**Crystals of three elements compared by bulk modulus, Debye temperature and Poisson's ratio**

This covers 11 crystals of three elements. The bulk modulus, Debye temperature and Poisson's ratio in the table were all obtained from PET-OMAD-S calculations in UPET.

| crystal | structure | bulk modulus (GPa) | elastic Debye temperature (K) | Poisson's ratio |
|---|---|---|---|---|
| Al8Cu3Ir | C222 | 114 | 303.78 | 0.39 |
| Na2Ag4S3 | C2/m | 40 | 190.55 | 0.36 |
| PdPtSn8 | C222 | 65 | 180.48 | 0.35 |
| Pd4Te5Se3 | P3m1 | 71 | 203.88 | 0.35 |
| Cd2Pb3Te5 | C2/m | 44 | 161.85 | 0.32 |
| SiSn2Pb | R3m | 42 | 182.88 | 0.31 |
| In2B3N5 | Imm2 | 238 | 703.98 | 0.28 |
| YScSb2 | P4/mmm | 65 | 270.63 | 0.27 |
| TaMoC2 | Pmm2 | 298 | 570.13 | 0.26 |
| TiTaN2 | P-6m2 | 278 | 624.00 | 0.24 |
| NbV2Si6 | C222 | 171 | 698.59 | 0.20 |

Crystals with a higher bulk modulus mostly have a higher Debye temperature as well, though not in every case. One exception is PdPtSn8 compared with Na2Ag4S3: the bulk modulus of PdPtSn8 is higher (65 GPa against 40 GPa), but its Debye temperature is lower, at 180.48 K against 190.55 K. Likewise for TaMoC2 and In2B3N5, the bulk modulus is higher for TaMoC2 (298 GPa, compared with 238 GPa for In2B3N5), and still the Debye temperature of TaMoC2 is lower (570.13 K, compared with 703.98 K). The bulk modulus ranges from 40 GPa for Na2Ag4S3 up to 298 GPa for TaMoC2.